Let us work through a set of 14 crystals that contain gallium. Their band gaps were calculated with GPAW 26.7.0 at the HSE06@PBE level and are listed below. Before these calculations, the crystal structures had been relaxed with PBE. The mean atomic mass is not a result of the calculations. It follows directly from the chemical formula.

| crystal | structure | band gap (eV) | mean atomic mass (u) |
|---|---|---|---|
| Ga2Ag2SeS3 | C2 | 1.81 | 66 |
| Ga5In3P8 | P3m1 | 1.34 | 59 |
| AlGa3In2AsP5 | P1 | 1.87 | 58 |
| Al2Ga4As3P3 | P-4m2 | 1.92 | 54 |
| Y2AlGa2InN6 | P1 | 3.22 | 45 |
| Al2Ga2AsP3 | Pm | 2.05 | 45 |
| AlGa3P4 | P-43m | 2.29 | 45 |
| Ga2O3 | C2/m | 3.65 | 37 |
| Y2AlGaO6 | R3 | 5.07 | 37 |
| Al4Ga3InN8 | P-4 | 3.49 | 34 |
| AlGa3O6 | R-3 | 4.67 | 33 |
| AlGaO3 | P6_3/mmc | 4.24 | 29 |
| LiGaO2 | I4_1/amd | 4.71 | 27 |
| GaHO2 | Pnnm | 4.63 | 26 |

In most rows, the band gap is smaller when the mean atomic mass is higher. This is a tendency rather than a strict rule. Compare Y2AlGaO6 and AlGaO3. Y2AlGaO6 has the higher mean atomic mass, 37 u against 29 u. But its band gap, 5.07 eV, is larger than the 4.24 eV of AlGaO3.